**Worked example: electron affinity, ionisation energy, mean nearest-neighbour distance and band gap of films that contain lithium**

Here 8 films that contain lithium are compared by their electron affinity, ionisation energy, mean nearest-neighbour distance and band gap, each value calculated with PBE as implemented in VASP.

| crystal | crystal structure | film | electron affinity (eV) | ionisation energy (eV) | mean nearest-neighbour distance (Å) | band gap (eV) |
|---|---|---|---|---|---|---|
| LiF(110) | rock salt | 10.1 Å | 1.095 | 7.187 | 1.96 | 6.1 |
| LiSi2N3(110) | – | 9 Å, Li at the surface | 1.915 | 5.513 | 1.75 | 3.6 |
| LiC(100) | Immm | 10.9 Å | 2.768 | 5.997 | 1.72 | 3.2 |
| LiPN2(110) | I-42d | 8.1 Å | 3.188 | 6.073 | 1.71 | 2.9 |
| LiCuCl2(11-20) | P3m1 | 7.8 Å | 2.902 | 5.310 | 2.28 | 2.4 |
| LiZnP(110) | – | 14 Å, Li at the surface | 2.991 | 4.123 | 2.45 | 1.1 |
| LiBeAs(100) | – | 9 Å, Li at the surface | 3.148 | 4.226 | 2.38 | 1.1 |
| Li2Zn3InN3(110) | – | 10 Å, In at the surface | 3.241 | 4.113 | 2.10 | 0.9 |

At the top of the range stands LiF(110), with a band gap of 6.1 eV. At the bottom stands Li2Zn3InN3(110), with 0.9 eV. If the rows are compared pairwise, the one with the higher ionisation energy usually also has the larger band gap. Compare LiPN2(110) with LiSi2N3(110). With 6.073 eV against 5.513 eV, LiPN2(110) has the higher ionisation energy, and still its band gap is smaller: 2.9 eV against 3.6 eV.